# Table of crystals of four elements with effective electron mass, band gap and effective hole mass

I computed effective electron mass, band gap and effective hole mass for 8 crystals of four elements with r2SCAN+D3(BJ), using the unnamed plane-wave code. The results are in the table. I relaxed all crystal structures with PBE+D3(BJ) before these calculations. The mean atomic mass is not a calculated result. It follows from the formula. I cannot tell from these calculations whether every crystal here can be made. Some of them exist only on paper.

```
crystal,electron mass (mₑ),band gap (eV),hole mass (mₑ),mean atomic mass (u)
LiSiH3O3 (Pna2_1),1.1,5.16,3.003,10.76
LiGeH3O3 (Pna2_1),1.0,4.01,2.863,16.32
CaMg2HgO4 (R3m),0.4,1.62,1.427,44.16
ZrHfSn2S8 (Pm),0.8,1.14,0.619,63.63
In6TeSe2S3 (Cm),0.1,0.78,0.229,89.22
Ga2In2TeSe3 (R3m),0.1,0.31,0.379,91.70
SrHgPBr (Pmm2),0.3,0.66,0.949,99.77
Bi3SbTe5Se (Cm),0.1,0.37,0.077,146.57
```

Crystals with a higher mean atomic mass mostly have a smaller band gap. SrHgPBr and Ga2In2TeSe3 go against this. SrHgPBr has the higher mean atomic mass (99.77 u against 91.70 u), yet its band gap is larger: 0.66 eV against 0.31 eV. LiSiH3O3 has the largest band gap in the table, 5.16 eV. Ga2In2TeSe3 has the smallest, 0.31 eV. Averaged over the 3 crystals that contain oxygen, the band gap is 3.60 eV. For the others it is 0.65 eV.